For 6 crystals of space group P4/mmm that contain molybdenum, we calculated the density and lattice parameter a with r2SCAN+rVV10, using the unnamed plane-wave code, and collect the results here. The mean atomic mass is not a calculated result but follows from the formula.

| crystal | density (g/cm³) | a (Å) | mean atomic mass (u) |
|---|---|---|---|
| Ta3WMo2 | 15.358 | 3.212 | 153.10 |
| Ti3Cu2Mo | 6.919 | 3.149 | 61.11 |
| Ti3Rh2Mo | 8.269 | 3.109 | 74.23 |
| Ti3Ni2Mo | 7.034 | 3.099 | 59.49 |
| Ti3Ru2Mo | 8.307 | 3.071 | 73.62 |
| AlRh2Mo | 9.927 | 2.817 | 82.19 |

Of all entries, Ta3WMo2 has the largest lattice parameter a, at 3.212 Å, and AlRh2Mo the smallest, at 2.817 Å. Comparing lattice parameter a with mean atomic mass across the table reveals no clear pattern.